### Results for films with (110) faces: ionisation energy, minimum direct gap, mean nearest-neighbour distance and surface energy

For 15 films with (110) faces, ionisation energy, minimum direct gap, mean nearest-neighbour distance and surface energy were calculated with r2SCAN in the unnamed plane-wave code and are given in the table.

```
crystal	crystal structure	film	ionisation energy (eV)	minimum direct gap (eV)	mean nearest-neighbour distance (Å)	surface energy (J/m²)
LaNiBi(110)	half-Heusler	9.4 Å	3.354	0.51	2.63	0.9
BaSe(110)	rock salt	6.9 Å	3.654	1.45	3.25	0.7
MgO(110)	rock salt	10.4 Å	4.825	2.69	2.04	2.5
HfO2(110)	P4_2/mnm	13.8 Å	7.656	4.42	2.01	1.2
CuI(110)	zinc blende	8.4 Å	4.819	2.13	2.54	0.1
MgZn4O5(110)	I4/mmm	4.3 Å	5.097	2.24	2.11	0.9
BN(110)	zinc blende	3.8 Å	6.453	1.28	1.48	3.2
AlGaInP3(110)	C222_1	10.6 Å	5.157	1.27	2.37	1.4
CdS(110)	zinc blende	14.4 Å	6.240	1.86	2.51	0.5
Ba2YNbO6(110)	Fm-3m	6.0 Å	5.191	2.79	2.11	1.3
SiO2(110)	C222_1	13.0 Å	6.602	2.42	1.58	2.0
TiO2(110)	Pbcn	10.5 Å	7.600	3.08	1.85	1.1
ScTaO4(110)	P2/c	7.3 Å	6.998	3.99	1.88	1.5
Pb2SeS(110)	P4mm	15.3 Å	4.561	1.04	2.83	0.2
GaInP2(110)	Pmn2_1	7.1 Å	4.590	1.37	2.42	1.1
```

- Where the surface energy was higher, the mean nearest-neighbour distance was mostly smaller.
- AlGaInP3(110) and TiO2(110) did not fit the tendency. AlGaInP3(110) had the higher surface energy, 1.4 J/m² against 1.1 J/m², and still the larger mean nearest-neighbour distance, 2.37 Å against 1.85 Å.
- Of the crystals listed, BN(110) had the highest surface energy, 3.2 J/m², and CuI(110) the lowest surface energy, 0.1 J/m².